Crystals of space group P4/mmm: Drude plasma energy and mean nearest-neighbour distance

The table lists the Drude plasma energy and mean nearest-neighbour distance of 6 crystals of space group P4/mmm, calculated with r2SCAN in VASP.

| crystal | Drude plasma energy (eV) | mean nearest-neighbour distance (Å) |
|---|---|---|
| CuAu | 8.6 | 2.696 |
| Sc2GaAg | 4.4 | 2.935 |
| Ti2AlRu3 | 4.9 | 2.624 |
| RhIr | 9.9 | 2.704 |
| TiNbRu2 | 4.7 | 2.672 |
| TaRu3Si2 | 5.7 | 2.540 |

Mean nearest-neighbour distance and Drude plasma energy do not appear to be linked in any clear way here. Crystals that contain ruthenium, 3 in number, average 5.1 eV in Drude plasma energy, compared with 7.6 eV for the rest. RhIr and Sc2GaAg mark the two ends of the range in Drude plasma energy, with 9.9 eV and 4.4 eV.